# Density and mean nearest-neighbour distance of crystals that contain magnesium

We calculated the density and mean nearest-neighbour distance of 11 crystals that contain magnesium with MACE-MPA-0 in MACE 0.3.16, and the results are listed below. Keep in mind that the mean atomic mass column is taken from the formula, not from the calculations.

```
crystal,mean atomic mass (u),density (g/cm³),mean nearest-neighbour distance (Å)
Mg3P2 (Pn-3m),26.97,2.071,2.599
Mg3CdO4 (Pm),31.17,3.907,2.009
CaMg (CsCl type),32.19,1.714,3.435
MgZnGeO4 (C2/m),32.33,4.647,1.876
Mg2CdO3 (R3),34.84,4.230,2.022
MgZn2SnO4 (Cm),42.22,5.102,2.026
Mg4Cu4AsP3 (P-43m),43.27,4.298,2.522
MgTa2O6 (P4_2/mnm),53.58,7.559,2.005
Mg3Te2S (P-3m1),60.03,4.222,2.841
MgAg2SiSe4 (I-4),73.00,4.686,2.442
Mg3Hg3SeS5 (P31m),76.16,4.911,2.523
```

On the whole, crystals with a higher mean atomic mass also have a higher density, though not every pair follows this. Not all crystals follow this pattern. The mean atomic mass is higher for Mg3Te2S (60.03 u) than for MgZnGeO4 (32.33 u), whereas the density of Mg3Te2S (4.222 g/cm³) is lower than that of MgZnGeO4 (4.647 g/cm³).

Mg3Te2S has heavier atoms than MgZnGeO4, but they also take up more room, 23.61 Å³ per atom compared with 11.55 Å³. Density is mean atomic mass over volume per atom, so this larger volume is what makes Mg3Te2S the less dense crystal. The mean atomic mass of CaMg, 32.19 u, is very close to that of MgZnGeO4, 32.33 u. Their density is not: 1.714 g/cm³ for CaMg and 4.647 g/cm³ for MgZnGeO4. The mean density is 5.089 g/cm³ among the 5 crystals that contain oxygen, compared with 3.650 g/cm³ among the rest. No crystal here goes above the density of MgTa2O6, which is 7.559 g/cm³, or below that of CaMg, which is 1.714 g/cm³.